The elastic constant C33, elastic constant C12, Poisson's ratio and density of crystals that contain titanium

The table lists the elastic constant C33, elastic constant C12, Poisson's ratio and density of 13 crystals that contain titanium. All values were calculated with PET-OMat-S in UPET 0.3.1.

| crystal | C33 (GPa) | C12 (GPa) | Poisson's ratio | density (g/cm³) |
|---|---|---|---|---|
| TiAl5Rh (P4/mmm) | 206.9 | 53 | 0.26 | 4.16 |
| Hf2TiSiO8 (I-4m2) | 421.4 | 89 | 0.34 | 6.66 |
| Y3TiO6 (P-62m) | 228.6 | 87 | 0.37 | 3.95 |
| TiNb3N4 (R-3m) | 353.6 | 167 | 0.34 | 7.43 |
| TiCrMoN3 (P3m1) | 349.4 | 155 | 0.34 | 6.94 |
| Ti3Cu7Mo3 (R3m) | 229.1 | 163 | 0.37 | 8.16 |
| HfTiRu3 (P4mm) | 264.2 | 137 | 0.34 | 11.18 |
| TiTaAl2 (I4/mmm) | 196.0 | 130 | 0.28 | 7.15 |
| TiNb3Al2Rh6 (P-3m1) | 287.2 | 207 | 0.46 | 8.96 |
| TiSiO4 (I-4m2) | 287.3 | 123 | 0.31 | 3.74 |
| Ti2Al3PtRu4 (R3m) | 337.6 | 133 | 0.28 | 9.13 |
| Ti2MnSnO6 (R3) | 157.6 | 104 | 0.38 | 5.08 |
| Ti2CoCu (P4/nmm) | 187.9 | 112 | 0.31 | 6.54 |

Of all entries, the density of HfTiRu3 is highest (11.18 g/cm³). That of TiSiO4 is lowest (3.74 g/cm³). When the crystals are compared, a higher elastic constant C12 is usually matched by a higher density. TiNb3N4 is an exception. Its elastic constant C12 is higher than that of HfTiRu3 (167 GPa against 137 GPa). Yet its density, 7.43 g/cm³, is lower than that of HfTiRu3, 11.18 g/cm³.